### Computed electron affinity and band gap of films that contain oxygen

This table gives computed electron affinity and band gap for 11 films that contain oxygen. The calculations used PBE+D3 as implemented in VASP 6.6.1. Before computing these properties, we relaxed each structure with PBEsol.

| crystal | crystal structure | film | electron affinity (eV) | band gap (eV) |
|---|---|---|---|---|
| SiGeO4(100) | C2/m | 13.1 Å | 5.95 | 0.399 |
| RbTlO(100) | P4/nmm | 12.7 Å | 2.89 | 0.571 |
| Mg2Cd3O5(001) | – | 12 Å, Mg at the surface | 4.32 | 0.592 |
| Sr2Cd3O5(001) | – | 12 Å, Sr at the surface | 2.27 | 0.681 |
| Ba2PbO4(001) | I4/mmm | 13.3 Å | 2.40 | 1.645 |
| GeO2(100) | rutile | 11.1 Å | 6.24 | 2.101 |
| MgZnO2(11-20) | P3m1 | 9.8 Å | 3.58 | 2.110 |
| Li2CdSiO4(100) | C2/m | 4.8 Å | 1.10 | 2.153 |
| CdSO4(100) | Pmn2_1 | 13.0 Å | 4.59 | 3.033 |
| SiO2(001) | P4_12_12 | 8.8 Å | 4.40 | 3.671 |
| GaPO4(110) | C222_1 | 9.9 Å | 4.14 | 3.963 |

The electron affinity reaches its maximum of 6.24 eV for GeO2(100). Its minimum, 1.10 eV, belongs to Li2CdSiO4(100). The table gives no clear link between the band gap and the electron affinity. With band gaps of 2.101 eV and 2.110 eV, GeO2(100) and MgZnO2(11-20) are almost equal in band gap. Their electron affinities, 6.24 eV and 3.58 eV, are well apart.